**Calculated mean nearest-neighbour distance, density of states near the Fermi level and surface energy of films with (001) faces**

The table below lists the calculated mean nearest-neighbour distance, density of states near the Fermi level and surface energy of 10 films with (001) faces. All values were obtained with PBE in SIESTA 5.4.2.

| crystal | crystal structure | film | mean nearest-neighbour distance (Å) | DOS within 0.2 eV of the Fermi level (states/eV per atom) | surface energy (J/m²) |
|---|---|---|---|---|---|
| RhO2(001) | rutile | 4.6 Å | 1.90 | 1.060 | 2.168 |
| TiB(001) | Pnma | 9.1 Å | 2.04 | 0.721 | 3.258 |
| PdF2(001) | rutile | 6.9 Å | 2.04 | 0.931 | 0.591 |
| NiSi(001) | Pnma | 11.1 Å | 2.30 | 0.410 | 2.038 |
| In2Ni3Bi2(001) | C2/m | 10.5 Å | 2.62 | 0.534 | 0.678 |
| Mo(001) | bcc | 9.5 Å | 2.65 | 0.946 | 3.339 |
| TaW2(001) | Fmmm | 20.2 Å | 2.75 | 0.564 | 3.372 |
| Li2Ag5(001) | C2/m | 8.6 Å | 2.77 | 0.341 | 0.786 |
| Au2Pd(001) | I4/mmm | 17.8 Å | 2.80 | 0.366 | 1.261 |
| Na(001) | Pm-3n | 10.8 Å | 3.37 | 0.465 | 0.297 |

Of all the entries, Na(001) reaches the largest mean nearest-neighbour distance, 3.37 Å, whereas RhO2(001) shows the smallest, 1.90 Å. The density of states near the Fermi level and the mean nearest-neighbour distance largely run against each other, so a higher density of states near the Fermi level mostly comes with a smaller mean nearest-neighbour distance. The trend does not hold for TaW2(001) and NiSi(001). Although the density of states near the Fermi level of TaW2(001), 0.564 states/eV per atom, is higher than that of NiSi(001), 0.410 states/eV per atom, its mean nearest-neighbour distance is larger, at 2.75 Å against 2.30 Å.